Below you will find 14 crystals that contain ruthenium. Their density of states near the Fermi level, maximum atomic spin moment and degree of spin polarisation near the Fermi level were calculated with PBE, and VASP was the program used. For the geometry, the structures were taken as relaxed earlier with PBEsol. The mean atomic mass in the table is not a calculated result. It follows directly from the chemical formula.

| crystal | DOS within 0.2 eV of the Fermi level (states/eV per atom) | max. spin moment of an atom (μB) | degree of spin polarisation (%) | mean atomic mass (u) |
|---|---|---|---|---|
| YRu3Sn2 (P6/mmm) | 0.981 | 0.27 | 8 | 104.92 |
| LaRu3Pb2 (P6/mmm) | 1.067 | 0.28 | 16 | 142.75 |
| Co3Ru (P6_3/mmc) | 1.316 | 0.95 | 25 | 69.47 |
| CoNiRu2 (Cm) | 1.291 | 0.98 | 18 | 79.94 |
| BaSrRu2O6 (Fm-3m) | 0.537 | 1.08 | 4 | 52.31 |
| ZrRuPb2O6 (P4/mmm) | 0.319 | 1.14 | 19 | 70.27 |
| SrRuO3 (cubic perovskite) | 0.466 | 1.23 | 1 | 47.34 |
| Co2Ni3Ru3 (P-4m2) | 1.479 | 1.25 | 21 | 74.64 |
| Sr2RuS2O2 (I4/mmm) | 0.470 | 1.25 | 44 | 53.20 |
| CoIr2Ru3 (P-3m1) | 1.062 | 1.28 | 8 | 124.43 |
| NbCo3Cu3Ru (P-4m2) | 0.926 | 1.34 | 43 | 70.18 |
| Sr2RuSnO6 (I4/m) | 0.494 | 1.40 | 100 | 49.10 |
| Sr2HfRuO6 (I4/m) | 0.268 | 1.41 | 98 | 55.08 |
| Sr2ZrRuO6 (C2/m) | 0.260 | 1.41 | 98 | 46.35 |

Two crystals, SrRuO3 and Sr2RuS2O2, have nearly equal maximum atomic spin moment (1.23 μB, 1.25 μB). Their degree of spin polarisation near the Fermi level, on the other hand, is clearly different: 1 % compared with 44 %. As a general pattern, the degree of spin polarisation near the Fermi level tends to be higher where the maximum atomic spin moment is larger. Some crystals may not follow it. Not every pair follows it. Compare CoIr2Ru3 and Co3Ru: the maximum atomic spin moment of CoIr2Ru3 is 1.28 μB, that of Co3Ru is 0.95 μB, but for the degree of spin polarisation near the Fermi level we find 8 % for CoIr2Ru3 and 25 % for Co3Ru, so the degree of spin polarisation near the Fermi level of CoIr2Ru3 is lower. Likewise, comparing SrRuO3 and LaRu3Pb2 shows that the tendency does not always hold. The maximum atomic spin moment is larger for SrRuO3 (1.23 μB) than for LaRu3Pb2 (0.28 μB), but the degree of spin polarisation near the Fermi level is lower for SrRuO3 (1 %) than for LaRu3Pb2 (16 %). Of the crystals listed, 7 contain oxygen. Their mean maximum atomic spin moment is 1.27 μB, while the others have a mean of 0.91 μB.